## Volume per atom, minimum optical phonon frequency, Young's modulus and maximum zone-centre phonon frequency without LO shift calculated for crystals of space group P2_1/c that contain tellurium

The table below gives volume per atom, minimum optical phonon frequency, Young's modulus and maximum zone-centre phonon frequency without LO shift for 6 crystals of space group P2_1/c that contain tellurium. All values were obtained from PET-OMAD-S calculations carried out in UPET.

| crystal | volume per atom (Å³) | min. optical phonon at Γ (cm⁻¹) | Young's modulus (GPa) | max. phonon at Γ, no LO shift (cm⁻¹) |
|---|---|---|---|---|
| SrMgTe4 | 33.1 | 16 | 31 | 232 |
| CaMgTe4 | 31.4 | 15 | 35 | 229 |
| LiScTe4 | 27.9 | 23 | 43 | 287 |
| MgBeTe4 | 25.2 | 55 | 76 | 299 |
| PdPtTe4 | 23.8 | 46 | 56 | 171 |
| Pt5Te4 | 21.5 | 45 | 96 | 212 |

Crystals with a larger volume per atom tend to have a lower Young's modulus, although the trend is not strict. Compared with PdPtTe4, MgBeTe4 has a larger volume per atom (25.2 Å³ versus 23.8 Å³) but a Young's modulus that is higher (76 GPa versus 56 GPa), contrary to the general tendency.

Taking only the 3 crystals that contain magnesium, the mean volume per atom comes to 29.9 Å³. Over all other entries it is 24.4 Å³. The volume per atom ranges from 21.5 Å³ for Pt5Te4 to 33.1 Å³ for SrMgTe4.